### Crystals of four elements compared by formation energy, longitudinal speed of sound and transverse speed of sound

Here are 9 crystals of four elements with their formation energy, longitudinal speed of sound and transverse speed of sound, all calculated with PET-OMat-S in UPET.

\begin{tabular}{lrrrr}
\hline
crystal & structure & formation energy (eV/atom) & longitudinal speed of sound (km/s) & transverse speed of sound (km/s) \\
\hline
Ti3NiPd4Si8 & Pm & -0.4440 & 5.68 & 2.582 \\
ZrWSi2Ge2 & Amm2 & -0.1891 & 5.62 & 3.373 \\
Nb2InAsS4 & P-3m1 & -0.7579 & 4.48 & 2.178 \\
TaV2CrC4 & C2/m & -0.3238 & 7.52 & 4.443 \\
NiIr2RuSi8 & Cm & -0.4185 & 5.56 & 2.335 \\
Mn3Fe2Ni4Pt3 & Pm & -0.1496 & 4.72 & 2.938 \\
Li3CoNi5Ge3 & Imm2 & -0.3453 & 5.01 & 2.229 \\
Zn2Ru4GeSn & P4/mmm & -0.0132 & 5.16 & 2.647 \\
ZrNiPt2Si4 & Pm & -0.4967 & 4.62 & 1.929 \\
\hline
\end{tabular}

Nb2InAsS4 has the lowest formation energy, -0.7579 eV/atom, and Zn2Ru4GeSn the highest, -0.0132 eV/atom. On the whole, the formation energy rises with the transverse speed of sound: where the transverse speed of sound is higher, the formation energy tends to be higher too. Against this tendency, TaV2CrC4 has a higher transverse speed of sound than Zn2Ru4GeSn (4.443 km/s against 2.647 km/s) and yet a lower formation energy (-0.3238 eV/atom against -0.0132 eV/atom). I find the same kind of exception when I compare Ti3NiPd4Si8 with Li3CoNi5Ge3. With 2.582 km/s against 2.229 km/s, Ti3NiPd4Si8 has the higher transverse speed of sound, and still its formation energy is lower: -0.4440 eV/atom, where Li3CoNi5Ge3 gives -0.3453 eV/atom.